# Table of lattice parameter a and shear modulus for crystals with the rock-salt structure

The table lists lattice parameter a and shear modulus for 14 crystals with the rock-salt structure, calculated with WC in SIESTA.

| crystal | a (Å) | shear modulus (GPa) |
|---|---|---|
| AlN | 4.060 | 234.6 |
| TiN | 4.219 | 199.2 |
| HfC | 4.620 | 192.2 |
| ZrC | 4.683 | 171.3 |
| NbN | 4.399 | 131.9 |
| ZnO | 4.246 | 61.9 |
| NiO | 4.141 | 57.4 |
| LaS | 5.835 | 44.5 |
| CdS | 5.396 | 38.4 |
| SnO | 5.058 | 30.9 |
| CdTe | 5.979 | 25.4 |
| NaH | 4.811 | 20.6 |
| KH | 5.620 | 11.0 |
| RbH | 5.946 | 7.9 |

- A higher shear modulus mostly goes with a smaller lattice parameter a in this set.
- The tendency does not hold in every case. Compare HfC and NiO: the former has the higher shear modulus (192.2 GPa against 57.4 GPa), but its lattice parameter a is larger (4.620 Å against 4.141 Å).
- A further exception is LaS: its shear modulus is higher than that of NaH (44.5 GPa against 20.6 GPa), yet its lattice parameter a is larger (5.835 Å against 4.811 Å).
- The series NaH 20.6 GPa, KH 11.0 GPa, RbH 7.9 GPa shows the shear modulus falling at each step as the varied element moves down its group.